## Table of mean nearest-neighbour distance and surface energy for films with (110) faces that contain phosphorus

The following table covers 12 films with (110) faces that contain phosphorus. The mean nearest-neighbour distance and surface energy given there were calculated in UPET with PET-OMAD-S.

```
crystal         crystal structure    film  mean nearest-neighbour distance (Å)  surface energy (J/m²)
InP(110)                rock salt   5.9 Å                                2.687                    0.8
In2AsP(110)                 I-42d   4.2 Å                                2.529                    0.5
LaIrP(110)                 I4_1md   7.3 Å                                2.525                    1.1
NbP(110)                   I4_1md   4.7 Å                                2.490                    2.3
TaNbP2(110)                  Pmm2   8.2 Å                                2.468                    2.5
LiZnP(110)           half-Heusler   6.1 Å                                2.408                    0.7
ZnSnP2(110)                 I-42d   6.0 Å                                2.371                    0.8
AlP(110)              zinc blende  17.4 Å                                2.351                    1.0
GaP(110)              zinc blende  15.4 Å                                2.339                    0.9
CdSiP2(110)                 I-42d  10.0 Å                                2.295                    0.8
Li3PSe2S2(110)               Fmm2  14.4 Å                                2.238                    0.3
BP(110)               zinc blende   9.5 Å                                1.923                    2.2
```

The mean nearest-neighbour distance does not follow the surface energy in any clear way here. The highest surface energy belongs to TaNbP2(110) (2.5 J/m²), and the lowest surface energy to Li3PSe2S2(110) (0.3 J/m²).